For 9 crystals that contain platinum, the mean nearest-neighbour distance and formation energy were computed with SevenNet-0 in SevenNet 0.13.0, and the results appear in the table. The average atomic mass came from the formula alone, not from the calculations.

```json
[
  {"crystal": "Co6PdPtSi8", "structure": "R3", "mean nearest-neighbour distance (Å)": 2.339, "formation energy (eV/atom)": -0.55, "mean atomic mass (u)": 55.0},
  {"crystal": "Fe2CoNi4Pt", "structure": "Pmmm", "mean nearest-neighbour distance (Å)": 2.491, "formation energy (eV/atom)": -0.04, "mean atomic mass (u)": 75.1},
  {"crystal": "Al2CuPt", "structure": "P3m1", "mean nearest-neighbour distance (Å)": 2.502, "formation energy (eV/atom)": -0.30, "mean atomic mass (u)": 78.1},
  {"crystal": "Al3NiPtRh", "structure": "P3m1", "mean nearest-neighbour distance (Å)": 2.556, "formation energy (eV/atom)": -0.92, "mean atomic mass (u)": 72.9},
  {"crystal": "CoNiPtRu", "structure": "P4mm", "mean nearest-neighbour distance (Å)": 2.573, "formation energy (eV/atom)": 0.03, "mean atomic mass (u)": 103.4},
  {"crystal": "Al3NiPtRh", "structure": "P4mm", "mean nearest-neighbour distance (Å)": 2.575, "formation energy (eV/atom)": -0.92, "mean atomic mass (u)": 72.9},
  {"crystal": "NiCu7Ag2Pt2", "structure": "Pmmm", "mean nearest-neighbour distance (Å)": 2.596, "formation energy (eV/atom)": -0.01, "mean atomic mass (u)": 92.5},
  {"crystal": "Fe2Co3Pt3", "structure": "P-4m2", "mean nearest-neighbour distance (Å)": 2.611, "formation energy (eV/atom)": -0.12, "mean atomic mass (u)": 109.2},
  {"crystal": "YPt2SnP", "structure": "P4/nmm", "mean nearest-neighbour distance (Å)": 2.656, "formation energy (eV/atom)": -0.85, "mean atomic mass (u)": 125.8}
]
```

No crystal in the table exceeded the mean nearest-neighbour distance of YPt2SnP, which came to 2.656 Å, and none fell below the 2.339 Å of Co6PdPtSi8. The mean atomic mass and the mean nearest-neighbour distance tended to go up together in this table. A counterexample came from Al2CuPt and Al3NiPtRh (P4mm): with 78.1 u the mean atomic mass of Al2CuPt was higher than the 72.9 u of Al3NiPtRh (P4mm), but its mean nearest-neighbour distance of 2.502 Å was smaller than 2.575 Å.